For this table I ran VASP with AM05 on 18 crystals of three elements and took their density of states near the Fermi level, degree of spin polarisation near the Fermi level and maximum atomic spin moment from the output. All structures had been relaxed with PBE first, and I used them as they were.

```
crystal            DOS within 0.2 eV of the Fermi level (states/eV per atom)  degree of spin polarisation (%)  max. spin moment of an atom (μB)
MnZnO2 (I4_1/amd)                                                       0.08                               59                              4.43
Al2CoRh (P4/mmm)                                                        0.39                               16                              0.23
CrCuAs (P-62m)                                                          0.50                               35                              3.50
TaMnP (P4/nmm)                                                          0.57                                2                              1.61
MnInNi2 (Heusler)                                                       0.69                               34                              3.55
MnFeO2 (I4_1/amd)                                                       0.72                               46                              4.21
FeReAs (P-62m)                                                          0.75                               19                              0.30
LiFeAs (P4/nmm)                                                         0.81                               35                              1.21
VMnP (P4/nmm)                                                           0.82                               28                              1.44
V3Ge4Pb (Amm2)                                                          0.84                               16                              1.19
NbVC2 (P-6m2)                                                           0.89                                0                              0.39
Mn3Fe3Sn2 (P-6m2)                                                       0.96                                2                              2.08
Fe5Rh4Ir (P4/m)                                                         1.03                               73                              3.20
Fe4Ni2Cu (R-3m)                                                         1.17                               71                              2.71
Fe4CoNi2 (R-3m)                                                         1.24                               75                              2.75
MnFe4Ni2 (R-3m)                                                         1.56                               29                              2.56
MnFeNi2 (C2/m)                                                          1.56                                7                              2.15
V6GaSi (Pm-3)                                                           1.62                               10                              0.16
```

I get the highest density of states near the Fermi level for V6GaSi (1.62 states/eV per atom) and the lowest density of states near the Fermi level for MnZnO2 (0.08 states/eV per atom). There is no pattern I can make out linking maximum atomic spin moment to density of states near the Fermi level for these crystals. If I take only the 5 crystals that contain nickel, the density of states near the Fermi level averages 1.24 states/eV per atom. The others average 0.77 states/eV per atom.